Calculations with HSE06@PBE in GPAW give the band gap and ionisation energy of 8 films that contain sulfur. The table collects the results. The crystal structures had been relaxed beforehand with PBE.

```
crystal            crystal structure                    film  band gap (eV)  ionisation energy (eV)
Pb5SeS4(100)                    C2/m                   6.2 Å          1.313                   5.152
BeCd2Se2S(010)                  Imm2                   6.1 Å          2.172                   5.744
Li3PS4(100)                    I-42m                   5.6 Å          3.814                   6.454
BiSI(010)                       Pnma                   8.3 Å          2.879                   6.498
Zn6Cd2TeS7(11-20)                  –  8 Å, Te at the surface          3.198                   6.674
Zn3Be3Se2S4(010)                  Cm                  11.2 Å          3.864                   6.819
SnS2(110)                      I-42d                  10.9 Å          2.552                   7.349
Y2Al2SO5(11-20)                    –  11 Å, S at the surface          4.562                   8.227
```

A trend is visible. Crystals with a larger band gap mostly show a higher ionisation energy. Not every pair follows this. Li3PS4(100) has a band gap of 3.814 eV, and SnS2(110) one of 2.552 eV. The ionisation energy of Li3PS4(100) is lower, however, at 6.454 eV compared with 7.349 eV.

The mean ionisation energy is 5.905 eV among the 3 crystals that contain selenium. It is 7.040 eV among all other entries. Among these crystals, the ionisation energy of Y2Al2SO5(11-20) is highest, namely 8.227 eV. That of Pb5SeS4(100) is lowest, namely 5.152 eV.